# Effective electron mass, density and minimum direct gap in a set of crystals that contain lead

Below you'll find effective electron mass, density and minimum direct gap of 9 crystals that contain lead, as calculated with PBEsol in VASP 6.6.1.

```
crystal      structure  electron mass (mₑ)  density (g/cm³)  minimum direct gap (eV)
Mg4PbS5         I4/mmm                 0.5            3.965                    0.559
Ba3Sn4PbO12       Pmm2                 0.3            7.628                    1.276
Mg2GePbO4           Cm                 1.4            6.205                    1.718
Ge2PbTe2Se        P3m1                 0.2            7.067                    0.469
LaTa3Pb3O12        R3m                 0.7            9.943                    2.924
Pb2O3             Cmcm                 0.5           10.139                    1.046
ZrTi2Pb3O9      P4/mmm                 0.7            8.220                    1.592
MgPb2S3           Immm                 0.2            6.416                    1.231
Pb2P2O7         P2_1/c                 0.8            5.717                    3.845
```

Pb2O3 has the highest density here (10.139 g/cm³), and Mg4PbS5 the lowest (3.965 g/cm³). Density and effective electron mass show no clear relation here.